**Crystals of space group C2: maximum zone-centre phonon frequency without LO shift, minimum optical phonon frequency and mean nearest-neighbour distance**

For 9 crystals of space group C2, the maximum zone-centre phonon frequency without LO shift, minimum optical phonon frequency and mean nearest-neighbour distance were calculated with PET-OMat-S using UPET 0.3.1. The results are given below.

```
crystal,"max. phonon at Γ, no LO shift (cm⁻¹)",min. optical phonon at Γ (cm⁻¹),mean nearest-neighbour distance (Å)
Fe2CoNi3,282.7,134.08,2.48
Mg3Zn3In4N8,584.5,57.74,2.06
Sc2Cu2SeS3,342.4,55.67,2.38
NaCrP2S7,566.7,39.22,2.17
Zr2Ti2Pt3Si5,416.3,35.57,2.52
Sn9Pb,121.2,34.33,3.08
Pd5Pt3W4,212.7,26.32,2.74
YSc2Al3N6,687.2,-51.69,2.09
YSc2B3N6,1650.5,-85.93,1.55
```

Crystals with a higher maximum zone-centre phonon frequency without LO shift tend to have a smaller mean nearest-neighbour distance. Zr2Ti2Pt3Si5 and Fe2CoNi3 run against this tendency: Zr2Ti2Pt3Si5 has the higher maximum zone-centre phonon frequency without LO shift (416.3 cm⁻¹ against 282.7 cm⁻¹), yet its mean nearest-neighbour distance is larger (2.52 Å against 2.48 Å). Negative entries in the phonon frequency table denote imaginary frequencies. Where they occur, the structure is not stable in the given form.